Point defects in crystals that contain germanium: distance to the site's neighbours and change in volume per atom

Here 13 point defects in crystals that contain germanium are set side by side by their distance to the site's neighbours and change in volume per atom. Every value was computed with PET-OMat-S using UPET 0.3.1.

| crystal | crystal structure | defect | mean distance to neighbours (Å) | change in volume (%) |
|---|---|---|---|---|
| Si4GeSnC4 | P3m1 | P-doped, cell of 30 atoms | 2.2555 | 4.247 |
| Si4Ge2SnC3 | P3m1 | 25% Ga | 2.0795 | 3.474 |
| Ge3Sn | R3m | Sb-doped, +0.5% biaxial strain in the (0001) plane, cell of 28 atoms | 2.7119 | 0.898 |
| Si6Ge5Sn | P3m1 | 5.56% Ga | 2.4638 | 0.550 |
| ZnGeAsP | R3m | 14.3% Al | 2.4289 | 0.459 |
| SiGe | zinc blende | 3.7% Ga | 2.4397 | 0.341 |
| W4Si5Ge3 | Amm2 | 5% Al | 2.6803 | 0.280 |
| Si9Ge | R3m | As-doped, cell of 40 atoms | 2.4553 | 0.250 |
| SiGe7 | Cm | P-doped, cell of 32 atoms | 2.4539 | 0.182 |
| Fe3Ge | Cu3Au type | Ni-doped, cell of 32 atoms | 2.5648 | -0.207 |
| MnCo2Ge | Heusler | Fe-doped, cell of 32 atoms | 2.4705 | -0.297 |
| Si4Ge3C | P-43m | P-doped, cell of 32 atoms | 2.3344 | -1.047 |
| Hf2SiGeO8 | I-4 | V-doped, cell of 24 atoms | 2.1427 | -2.325 |

Comparing the change in volume per atom with the distance to the site's neighbours reveals no obvious pattern among these crystals. Averaged over the 4 crystals that contain tin, the change in volume per atom comes to 2.292 %. The remaining crystals average -0.263 %. V-doped Hf2SiGeO8 has the smallest change in volume per atom in the table (-2.325 %), and P-doped Si4GeSnC4 the largest (4.247 %).